This table collects calculated shear modulus and elastic constant C13 for 10 crystals of three elements, obtained with SevenNet-l3i5+D3(BJ) as implemented in SevenNet.

| crystal | shear modulus (GPa) | C13 (GPa) |
|---|---|---|
| Sc4GaN5 (R-3m) | 112.9 | 110 |
| ScInO3 (R-3) | 66.6 | 113 |
| TiSi4C5 (R3m) | 55.8 | 78 |
| AlAsO3 (R3m) | 55.5 | 41 |
| Ba3Ta2O8 (R-3m) | 24.7 | 61 |
| LiAsO3 (R-3c) | 23.7 | 3 |
| BiSbS3 (R3m) | 20.4 | 30 |
| GeSeS (P3m1) | 20.2 | 16 |
| BiSbSe3 (R3m) | 17.7 | 29 |
| BiSbTe3 (R3m) | 16.2 | 30 |

There is a tendency for the elastic constant C13 to be higher where the shear modulus is higher. Compared with BiSbTe3, LiAsO3 has the higher shear modulus (23.7 GPa against 16.2 GPa), but its elastic constant C13, 3 GPa, is lower than the 30 GPa of BiSbTe3.